### Calculated distance to the site's neighbours, change in volume per atom and maximum gap near the Fermi level of point defects in crystals that contain aluminium

For 10 point defects in crystals that contain aluminium I have computed the distance to the site's neighbours, change in volume per atom and maximum gap near the Fermi level with r2SCAN, using GPAW 26.7.0. The results are collected in the table below.

\begin{tabular}{lrrrrr}
\hline
crystal & crystal structure & defect & mean distance to neighbours (Å) & change in volume (\%) & max. gap near the Fermi level (eV) \\
\hline
ScAlInN3 & P3m1 & 16.7\% O & 2.496 & 4.0 & 0.2 \\
AlAgAs2P2 & C2 & Se-doped, cell of 24 atoms & 2.688 & 0.3 & 0.5 \\
AlGaInAs3 & Cm & Hg-doped, cell of 24 atoms & 2.621 & 1.6 & 0.5 \\
GaAlSb2 & Cm & 12.5\% Si & 2.462 & -3.0 & 0.9 \\
Al2GaAs3 & P3m1 & Sb-doped, cell of 24 atoms & 2.588 & 2.0 & 1.4 \\
Al5GaAs6 & Cm & Ge-doped, cell of 36 atoms & 2.440 & 0.3 & 1.6 \\
ZnAl2S4 & I-4 & 25\% Ge & 2.401 & 2.6 & 1.7 \\
AlAs & wurtzite & Be-doped, cell of 36 atoms & 2.306 & -1.4 & 2.1 \\
TaAlO4 & Pbcn & 3.12\% Cl & 2.344 & 2.1 & 3.8 \\
Al2GaF9 & Cmmm & Cl-doped, cell of 24 atoms & 2.184 & 4.3 & 5.1 \\
\hline
\end{tabular}

The maximum gap near the Fermi level ranges from 0.2 eV for ScAlInN3 with 16.7% O to 5.1 eV for Cl-doped Al2GaF9. By and large, maximum gap near the Fermi level and distance to the site's neighbours run against each other in this table. A counterexample: Se-doped AlAgAs2P2 (maximum gap near the Fermi level 0.5 eV, distance to the site's neighbours 2.688 Å) and ScAlInN3 with 16.7% O (maximum gap near the Fermi level 0.2 eV, distance to the site's neighbours 2.496 Å). The maximum gap near the Fermi level of Se-doped AlAgAs2P2 is larger, yet its distance to the site's neighbours is larger.